# Results for crystals that contain chlorine: Young's modulus and Poisson's ratio

I calculated the Young's modulus and Poisson's ratio of 10 crystals that contain chlorine with PBEsol, using VASP, and the values are collected below. The mean atomic mass is not a calculated result but follows from the formula.

```json
[
  {"crystal": "K4BrCl3", "structure": "Im-3m", "mean atomic mass (u)": 42.83, "Young's modulus (GPa)": 28, "Poisson's ratio": 0.275},
  {"crystal": "Li4H8Br3ClO4", "structure": "Pm", "mean atomic mass (u)": 18.75, "Young's modulus (GPa)": 40, "Poisson's ratio": 0.258},
  {"crystal": "CsRbNaYCl6", "structure": "F-43m", "mean atomic mass (u)": 54.30, "Young's modulus (GPa)": 28, "Poisson's ratio": 0.279},
  {"crystal": "Mg2PCl", "structure": "R3m", "mean atomic mass (u)": 28.76, "Young's modulus (GPa)": 30, "Poisson's ratio": 0.347},
  {"crystal": "TaClF3", "structure": "cubic perovskite", "mean atomic mass (u)": 54.68, "Young's modulus (GPa)": 132, "Poisson's ratio": 0.362},
  {"crystal": "Rb3AgCl4", "structure": "Pm-3m", "mean atomic mass (u)": 63.26, "Young's modulus (GPa)": 24, "Poisson's ratio": 0.311},
  {"crystal": "Cs2SnBr2Cl4", "structure": "I4/mmm", "mean atomic mass (u)": 76.24, "Young's modulus (GPa)": 16, "Poisson's ratio": 0.264},
  {"crystal": "Cs2SnBr5Cl", "structure": "I4mm", "mean atomic mass (u)": 91.06, "Young's modulus (GPa)": 16, "Poisson's ratio": 0.264},
  {"crystal": "CaSnPbCl6", "structure": "P312", "mean atomic mass (u)": 64.30, "Young's modulus (GPa)": 26, "Poisson's ratio": 0.360},
  {"crystal": "KAg2Cl3", "structure": "Immm", "mean atomic mass (u)": 60.20, "Young's modulus (GPa)": 18, "Poisson's ratio": 0.417}
]
```

The mean atomic mass hardly separates CsRbNaYCl6 (54.30 u) from TaClF3 (54.68 u), but the Young's modulus does, at 28 GPa and 132 GPa. Broadly, the Young's modulus falls as the mean atomic mass rises across the table, though not in every case. TaClF3 and K4BrCl3 go against this. TaClF3 has the higher mean atomic mass of the two (54.68 u against 42.83 u), but its Young's modulus of 132 GPa is higher than the 28 GPa of K4BrCl3. CaSnPbCl6 likewise does not follow the tendency when compared with KAg2Cl3. Its mean atomic mass is higher (64.30 u versus 60.20 u), but its Young's modulus is higher (26 GPa versus 18 GPa).